Results for crystals of space group P-3m1 that contain vanadium: volume per atom and density

The following table holds calculated values of the volume per atom and density for 18 crystals of space group P-3m1 that contain vanadium. The calculations were done with PBE in GPAW.

```
crystal	volume per atom (Å³)	density (g/cm³)
CaV2As2	19.73	4.91
VMnAlC	11.72	5.13
VMnP2	13.14	5.30
TiV2C3	9.40	5.47
V2C	10.97	5.74
Ba3V2CdO9	13.84	6.16
ZrTiVN3	10.14	6.33
VMnAs2	15.88	6.68
VMnSb2	20.20	7.18
HfVAlC	14.52	7.67
VMo3N4	9.76	8.40
ZrHfVN3	10.92	9.19
VMnBi2	22.99	9.46
HfTaVC3	10.95	11.28
Hf2V	19.82	11.39
HfVWC3	10.66	11.67
Ta2VC3	10.55	11.78
Ta5VC6	10.89	13.06
```

The volume per atom ranges from 9.40 Å³ for TiV2C3 to 22.99 Å³ for VMnBi2. When the crystals are compared by volume per atom and by density, no clear connection between the two is found. The density follows from the mean atomic mass in u divided by the volume per atom in Å³, times 1.6605 to convert to g/cm³. The mean volume per atom is 11.21 Å³ among the 8 crystals that contain carbon and 15.64 Å³ among the others. PBE usually gives volumes slightly larger than measured, and so densities that are slightly too low. It should be kept in mind that these calculations do not establish whether every crystal listed can be made. Some are known only on paper.